The surface energy and mean nearest-neighbour distance of films with (110) faces

The table below lists the surface energy and mean nearest-neighbour distance of 9 films with (110) faces, all calculated with PET-OMat-S+D3(BJ) in UPET.

```
crystal,crystal structure,film,surface energy (J/m²),mean nearest-neighbour distance (Å)
In2Ge2O7(110),C2/m,10.6 Å,0.987,1.84
LuNiP(110),half-Heusler,4.1 Å,1.604,2.37
InAgS2(110),I-42d,8.2 Å,0.556,2.45
ZnO(110),zinc blende,4.9 Å,1.251,1.92
CdSiBi2(110),I-42d,9.2 Å,0.430,2.73
HgTe(110),zinc blende,9.4 Å,0.255,2.78
TiO2(110),I4_1/amd,10.7 Å,1.383,1.85
VCrO4(110),Cmcm,4.6 Å,0.624,1.82
CsTlICl(110),P4mm,3.4 Å,0.156,3.16
```

As a rule of thumb, the surface energy runs against the mean nearest-neighbour distance here. A crystal whose mean nearest-neighbour distance is larger mostly has a surface energy that is lower. One exception is LuNiP(110). Its mean nearest-neighbour distance of 2.37 Å is larger than the 1.82 Å of VCrO4(110), but its surface energy, at 1.604 J/m², is higher than that of VCrO4(110), at 0.624 J/m².

Although TiO2(110) and VCrO4(110) share almost the same mean nearest-neighbour distance, 1.85 Å and 1.82 Å, the surface energy of TiO2(110) is 1.383 J/m² and that of VCrO4(110) is 0.624 J/m². The largest mean nearest-neighbour distance belongs to CsTlICl(110) (3.16 Å), while VCrO4(110) has the smallest (1.82 Å).